The table collects the calculated distance to the site's neighbours, change in volume per atom and substitution energy of 6 nitrogen-doped crystals, obtained with PET-OMAD-S+D3(BJ) as implemented in UPET 0.3.1.

| crystal | crystal structure | defect | mean distance to neighbours (Å) | change in volume (%) | substitution energy (eV) |
|---|---|---|---|---|---|
| GeSiC2 | P-6m2 | N-doped, cell of 36 atoms | 1.802 | -1.69 | -1.29 |
| Si5SnC6 | R3 | N-doped, cell of 24 atoms | 1.968 | -0.53 | -1.02 |
| W4Se5S3 | P3m1 | N-doped, cell of 36 atoms | 2.024 | -0.98 | 1.58 |
| SiC | P6_3mc | N-doped, cell of 32 atoms | 1.903 | -0.63 | -1.55 |
| Zn3Hg2S5 | R3m | N-doped, cell of 30 atoms | 1.942 | -3.53 | 2.90 |
| Zn6Se5S | Cm | N-doped, cell of 24 atoms | 1.942 | -5.13 | 2.06 |

The largest change in volume per atom in the table is found for N-doped Si5SnC6 (-0.53 %), and the smallest change in volume per atom for N-doped Zn6Se5S (-5.13 %). An inverse relation between substitution energy and change in volume per atom is seen: the crystals with a higher substitution energy mostly show a smaller change in volume per atom. Counter to the trend, N-doped Si5SnC6 shows a change in volume per atom of -0.53 %, which is larger than the -1.69 % found for N-doped GeSiC2, even though N-doped Si5SnC6 has the higher substitution energy (-1.02 eV against -1.29 eV). The energies reported are those of neutral defects, for which atoms are exchanged with the pure elements.